This table gives calculated values of phonon-limited electron mobility at 300 K and basal-plane lattice thermal conductivity at 300 K for 10 crystals of space group P3m1. The calculations were done with PBEsol in Quantum ESPRESSO 7.5. For the mobility, the bands were fitted to HSE06 in VASP, and the electron–phonon couplings come from a GGA in Quantum ESPRESSO.

| crystal | electron mobility at 300 K (cm²/(V s)) | basal-plane lattice thermal conductivity at 300 K (W/(m K)) |
|---|---|---|
| GaBPN | 1012.5 | 162.6 |
| MgZn2O3 | 209.6 | 38.6 |
| AlBAs2 | 479.7 | 52.6 |
| MgZnO2 | 182.4 | 44.6 |
| MgCdS2 | 252.4 | 13.3 |
| YAlN2 | 355.2 | 24.7 |
| YScInN3 | 173.8 | 9.5 |
| GaAlP2 | 403.7 | 54.1 |
| ScAlInN3 | 179.8 | 10.0 |
| Al2InN3 | 788.0 | 98.5 |

Of the crystals in the table, GaBPN has the highest phonon-limited electron mobility at 300 K, at 1012.5 cm²/(V s), and YScInN3 has the lowest, at 173.8 cm²/(V s). In most cases, a crystal whose basal-plane lattice thermal conductivity at 300 K is higher also has a higher phonon-limited electron mobility at 300 K. Compare MgZnO2 with MgCdS2. Although MgZnO2 has the higher basal-plane lattice thermal conductivity at 300 K of the two (44.6 W/(m K) and 13.3 W/(m K)), its phonon-limited electron mobility at 300 K of 182.4 cm²/(V s) is lower than the 252.4 cm²/(V s) of MgCdS2.